## Calculated mean nearest-neighbour distance and formation energy of crystals of space group P4_2/mmc

The table below lists the mean nearest-neighbour distance and formation energy of 13 crystals of space group P4_2/mmc. All values were calculated with MACE-MPA-0 in MACE 0.3.16.

| crystal | mean nearest-neighbour distance (Å) | formation energy (eV/atom) |
|---|---|---|
| TaW3 | 2.63 | 0.06 |
| AgSbTe2 | 3.04 | 0.00 |
| CuS | 2.30 | -0.13 |
| LiAg2Sn | 2.82 | -0.15 |
| LiZn | 2.68 | -0.18 |
| MnPtAs | 2.62 | -0.22 |
| PtS | 2.34 | -0.43 |
| ZnO | 2.03 | -1.28 |
| BaSrHfPbO6 | 2.27 | -2.66 |
| BaZrNbPbO6 | 2.24 | -2.72 |
| LaTiAlPbO6 | 2.10 | -2.91 |
| BaSrZrTiO6 | 2.18 | -3.31 |
| BaSrScTaO6 | 2.20 | -3.34 |

The mean nearest-neighbour distance ranges from 2.03 Å for ZnO to 3.04 Å for AgSbTe2. A higher formation energy usually goes together with a larger mean nearest-neighbour distance in this table. The tendency does not hold for ZnO and BaSrScTaO6: ZnO has the higher formation energy, -1.28 eV/atom against -3.34 eV/atom, but a smaller mean nearest-neighbour distance, 2.03 Å against 2.20 Å. The tendency is broken once more by TaW3 in comparison with LiAg2Sn. Of the two, TaW3 shows the higher formation energy, 0.06 eV/atom as opposed to -0.15 eV/atom. Its mean nearest-neighbour distance of 2.63 Å is smaller than that of LiAg2Sn, which is 2.82 Å.